### Results for films with (10-10) faces: work function, mean nearest-neighbour distance and surface energy

Below are 7 films with (10-10) faces. Their work function, mean nearest-neighbour distance and surface energy come from PBEsol calculations run in CP2K 2026.2.

| crystal | crystal structure | film | work function (eV) | mean nearest-neighbour distance (Å) | surface energy (J/m²) |
|---|---|---|---|---|---|
| WB2(10-10) | P6_3/mmc | 7.6 Å | 4.557 | 1.891 | 3.615 |
| YAl2N3(10-10) | P-3m1 | 10.8 Å | 3.875 | 1.968 | 2.769 |
| NbN(10-10) | NiAs type | 5.1 Å | 3.480 | 2.129 | 2.525 |
| VP(10-10) | NiAs type | 8.0 Å | 5.024 | 2.327 | 1.954 |
| WN(10-10) | wurtzite | 10.0 Å | 5.066 | 1.981 | 1.416 |
| RhPb(10-10) | P6/mmm | 11.4 Å | 4.209 | 2.769 | 1.179 |
| NiAs(10-10) | NiAs type | 12.7 Å | 4.758 | 2.398 | 1.050 |

Crystals with a larger mean nearest-neighbour distance mostly have a lower surface energy, though not in every case. NbN(10-10) and WN(10-10) go the other way. Although the mean nearest-neighbour distance of NbN(10-10) is larger (2.129 Å versus 1.981 Å), its surface energy of 2.525 J/m² is higher than the 1.416 J/m² found for WN(10-10). With a mean nearest-neighbour distance of 1.968 Å for YAl2N3(10-10) and 1.981 Å for WN(10-10), the two are close in mean nearest-neighbour distance. Their surface energies, 2.769 J/m² and 1.416 J/m², are not. No crystal here has a surface energy above that of WB2(10-10), which is 3.615 J/m², and none has one below that of NiAs(10-10), which is 1.050 J/m².